### Calculated maximum shift of a host atom, defect formation energy and outward shift of the neighbours for a set of point defects in crystals that contain cobalt

We report the maximum shift of a host atom, defect formation energy and outward shift of the neighbours of 8 point defects in crystals that contain cobalt. All values were obtained from SevenNet-l3i5 calculations performed with SevenNet 0.13.0.

| crystal | crystal structure | defect | max. shift of a host atom (Å) | defect formation energy (eV) | mean outward shift of neighbours (Å) |
|---|---|---|---|---|---|
| CoNi3Si8 | Pm-3m | Si-on-Ni antisite, cell of 24 atoms | 0.113 | 2.6 | 0.113 |
| GaFe2Co3 | P4/mmm | Ga-on-Fe antisite, cell of 24 atoms | 0.102 | −0.7 | 0.031 |
| CoNi3Pd4 | R-3m | Ni-on-Co antisite, cell of 32 atoms | 0.074 | −0.1 | 0.029 |
| TiAlCo4 | F-43m | Al vacancy, cell of 23 atoms | 0.053 | 3.0 | 0.004 |
| FeCoSi4 | R-3m | Fe-on-Co antisite, cell of 24 atoms | 0.012 | 0.3 | 0.003 |
| CaCo2As2 | I4/mmm | As vacancy, cell of 24 atoms | 0.071 | 2.5 | −0.001 |
| FeCo | CsCl type | Co-on-Fe antisite, cell of 32 atoms | 0.054 | 0.2 | −0.054 |
| ZrCo2 | cubic Laves | Co-on-Zr antisite, cell of 24 atoms | 0.280 | 1.6 | −0.059 |

The maximum shift of a host atom ranges from 0.012 Å for the Fe-on-Co antisite in FeCoSi4 to 0.280 Å for the Co-on-Zr antisite in ZrCo2. The maximum shift of a host atom and the outward shift of the neighbours do not appear to be correlated in any systematic way for these crystals.

The defects considered are neutral. Their energies are given for atoms exchanged with the pure elements.